The following table gives 6 films with (001) faces that contain selenium together with their work function, mean nearest-neighbour distance and band gap, as obtained from PBE calculations run in the unnamed code.

```json
[
  {"crystal": "Ti3BSe2(001)", "crystal structure": "–", "film": "9 Å, B at the surface", "work function (eV)": 4.22, "mean nearest-neighbour distance (Å)": 2.41, "band gap (eV)": 0.0},
  {"crystal": "Ti3Se2S(001)", "crystal structure": "–", "film": "9 Å, S at the surface", "work function (eV)": 3.88, "mean nearest-neighbour distance (Å)": 2.51, "band gap (eV)": 0.0},
  {"crystal": "TiSe(001)", "crystal structure": "Pnma", "film": "6.3 Å", "work function (eV)": 3.99, "mean nearest-neighbour distance (Å)": 2.56, "band gap (eV)": 0.0},
  {"crystal": "Ta4InTe4Se4(001)", "crystal structure": "F-43m", "film": "5.6 Å", "work function (eV)": 4.53, "mean nearest-neighbour distance (Å)": 2.64, "band gap (eV)": 0.0},
  {"crystal": "TeSe2(001)", "crystal structure": "–", "film": "10 Å, Se at the surface", "work function (eV)": 5.49, "mean nearest-neighbour distance (Å)": 2.78, "band gap (eV)": 0.0},
  {"crystal": "Pb3Se2S(001)", "crystal structure": "Immm", "film": "6.5 Å", "work function (eV)": 4.48, "mean nearest-neighbour distance (Å)": 2.98, "band gap (eV)": 0.0}
]
```

At one end of the range is Pb3Se2S(001), whose mean nearest-neighbour distance is largest in the table at 2.98 Å, and at the other end is Ti3BSe2(001), whose mean nearest-neighbour distance is smallest, at 2.41 Å. As a rule, though not without exceptions, the crystals whose work function is larger also have a larger mean nearest-neighbour distance. Ti3BSe2(001) and Ti3Se2S(001) are an example that does not fit. Although the work function of Ti3BSe2(001) is larger (4.22 eV, versus 3.88 eV for Ti3Se2S(001)), its mean nearest-neighbour distance is smaller (2.41 Å, versus 2.51 Å).